Minimum direct gap and ionisation energy for films that contain zinc

The table lists the minimum direct gap and ionisation energy of 15 films that contain zinc, calculated with HSE06@PBE in GPAW 26.7.0. The crystal structures were relaxed beforehand with PBEsol.

| crystal | crystal structure | film | minimum direct gap (eV) | ionisation energy (eV) |
|---|---|---|---|---|
| Zn5Si5Se2C5S3(11-20) | – | 8 Å, Se at the surface | 1.70 | 5.27 |
| ZnSe2(110) | Pa-3 | 6.6 Å | 1.64 | 5.57 |
| MgZnHgTe3(100) | Imm2 | 6.7 Å | 2.03 | 5.58 |
| ZnSnP2(110) | I-42d | 8.0 Å | 1.78 | 5.60 |
| ZnTe(10-10) | wurtzite | 7.4 Å | 2.62 | 5.66 |
| Mg5Zn2O7(001) | C2/m | 13.2 Å | 4.39 | 5.92 |
| Zn2PI(11-20) | R3m | 8.1 Å | 2.86 | 6.01 |
| ZnSe(110) | – | 10 Å, Se at the surface | 2.85 | 6.33 |
| ZnS(10-10) | wurtzite | 9.8 Å | 3.52 | 6.77 |
| CdZnS2(11-20) | P3m1 | 5.9 Å | 3.33 | 6.84 |
| MgZn2HgS4(11-20) | P3m1 | 3.9 Å | 3.48 | 6.90 |
| MgZn3S4(11-20) | P3m1 | 5.7 Å | 4.05 | 7.01 |
| Mg2Zn3CdO6(10-10) | P31m | 14.9 Å | 3.14 | 7.18 |
| Zn2GeO4(110) | I-42d | 7.6 Å | 4.06 | 8.91 |
| MgZnHF3(110) | Cmcm | 13.5 Å | 7.13 | 9.22 |

- Where the ionisation energy is higher, the minimum direct gap is usually larger too.
- Mg2Zn3CdO6(10-10) has a higher ionisation energy than Mg5Zn2O7(001) (7.18 eV against 5.92 eV). Its minimum direct gap is nevertheless smaller: 3.14 eV against 4.39 eV.
- The largest minimum direct gap belongs to MgZnHF3(110), at 7.13 eV. The smallest minimum direct gap belongs to ZnSe2(110), at 1.64 eV.